### Results for crystals that contain nickel, Young's modulus, maximum zone-centre phonon frequency without LO shift and volume per atom

The table lists the Young's modulus, maximum zone-centre phonon frequency without LO shift and volume per atom of 15 crystals that contain nickel. All values were calculated with SevenNet-l3i5 in SevenNet.

| crystal | structure | Young's modulus (GPa) | max. phonon at Γ, no LO shift (cm⁻¹) | volume per atom (Å³) |
|---|---|---|---|---|
| CoNiB | Fmmm | 254 | 539.42 | 8.7 |
| FeCoNi2 | Pmmm | 219 | 285.27 | 11.0 |
| NiRuSiGe | P2_1 | 146 | 355.37 | 13.1 |
| Al2NiRu | P2_1 | 137 | 357.12 | 13.3 |
| Ni2PdIrSi4 | Pm | 128 | 369.98 | 13.5 |
| Al3NiRu | I4mm | 113 | 410.81 | 13.4 |
| Fe7Ni | Fm-3m | 106 | 275.96 | 11.6 |
| ThNiSn | half-Heusler | 95 | 133.81 | 23.6 |
| NiAs3 | Im-3 | 92 | 245.84 | 18.4 |
| In3Ni2Au | Cccm | 82 | 228.49 | 19.5 |
| Al3NiPtIr | P4mm | 77 | 385.08 | 13.6 |
| CrNiTe2 | Imm2 | 69 | 208.93 | 20.2 |
| Zr2HfAl3Ni3 | Amm2 | 65 | 334.87 | 15.9 |
| Ni2CuPdSn4 | P2/m | 56 | 247.02 | 18.7 |
| NiCuSn2 | Pmma | 53 | 265.48 | 18.2 |

The Young's modulus and the volume per atom tend to move in opposite directions. A higher Young's modulus is mostly found with a smaller volume per atom. One exception is ThNiSn compared with Zr2HfAl3Ni3: ThNiSn has the higher Young's modulus of the two (95 GPa against 65 GPa), yet its volume per atom is larger (23.6 Å³ against 15.9 Å³).

The same kind of deviation is also seen when In3Ni2Au is compared with NiCuSn2. A higher Young's modulus is computed for In3Ni2Au (82 GPa against 53 GPa). Even so, a larger volume per atom is computed for In3Ni2Au (19.5 Å³) than for NiCuSn2 (18.2 Å³). At the top of the range in Young's modulus stands CoNiB, with 254 GPa. At the bottom stands NiCuSn2, with 53 GPa.